Calculated effective hole mass, minimum direct gap and effective electron mass for crystals of four elements

We calculate the effective hole mass, minimum direct gap and effective electron mass of 10 crystals of four elements with PBE, running GPAW, and collect the results in this table. A prior relaxation with PBEsol provides the crystal structures for these calculations. The calculations do not produce the mean atomic mass. We compute it from the formula. These calculations do not show whether all of these crystals can be made, and some exist only on paper.

| crystal | structure | hole mass (mₑ) | minimum direct gap (eV) | electron mass (mₑ) | mean atomic mass (u) |
|---|---|---|---|---|---|
| MgZnGa4O8 | F-43m | 2.37 | 3.02 | 0.259 | 35.47 |
| ZrAl2PbO6 | R32 | 1.25 | 2.73 | 1.306 | 44.84 |
| TiCd2SnO6 | R3 | 1.27 | 2.40 | 0.337 | 48.74 |
| BaTiAl2O6 | R32 | 1.00 | 1.67 | 1.049 | 33.52 |
| SrPbNF | R3m | 1.93 | 1.55 | 0.268 | 81.96 |
| SiGeSn2O8 | Immm | 1.38 | 1.50 | 0.230 | 38.84 |
| HfGeSn2O8 | Pmmm | 1.89 | 1.08 | 0.233 | 51.38 |
| Ga5InAs2P4 | Cm | 0.18 | 0.88 | 0.087 | 61.43 |
| Cd3SnTeSe3 | P3m1 | 0.45 | 0.71 | 0.121 | 102.56 |
| BaLiGaP2 | I-4m2 | 0.27 | 0.51 | 0.303 | 55.19 |

The minimum direct gap ranges from 0.51 eV for BaLiGaP2 to 3.02 eV for MgZnGa4O8. The data show a tendency for the minimum direct gap to fall as the mean atomic mass rises, so crystals with a higher mean atomic mass mostly show a smaller minimum direct gap. ZrAl2PbO6 breaks the pattern relative to BaTiAl2O6. Its mean atomic mass is higher (44.84 u against 33.52 u), while its minimum direct gap is larger (2.73 eV against 1.67 eV). For the 6 crystals that contain oxygen, the minimum direct gap averages 2.07 eV, compared with 0.91 eV for the rest.